# Densities for a set of crystals that contain yttrium

We report calculated densities for 10 crystals that contain yttrium. Calculations used r2SCAN in VASP. The mean atomic mass is not a calculated quantity. It follows directly from the chemical formula.

| crystal | density (g/cm³) | mean atomic mass (u) |
|---|---|---|
| Y2Ge3 (P-6m2) | 5.58 | 79.1 |
| LaYN2 (P3m1) | 5.39 | 64.0 |
| YS (rock salt) | 4.77 | 60.5 |
| Y2GeH2 (P-3m1) | 4.73 | 50.5 |
| KY3F10 (Fm-3m) | 4.30 | 35.4 |
| KYTe3 (cubic perovskite) | 4.08 | 102.2 |
| Y2CoS4 (spinel) | 3.68 | 52.1 |
| Cs2KYBr6 (Fm-3m) | 3.56 | 87.3 |
| YP (zinc blende) | 3.20 | 59.9 |
| Sr3Y (Cu3Au type) | 2.96 | 87.9 |

Within this table, mean atomic mass does not follow density in any evident way. The density ranges from 2.96 g/cm³ for Sr3Y to 5.58 g/cm³ for Y2Ge3.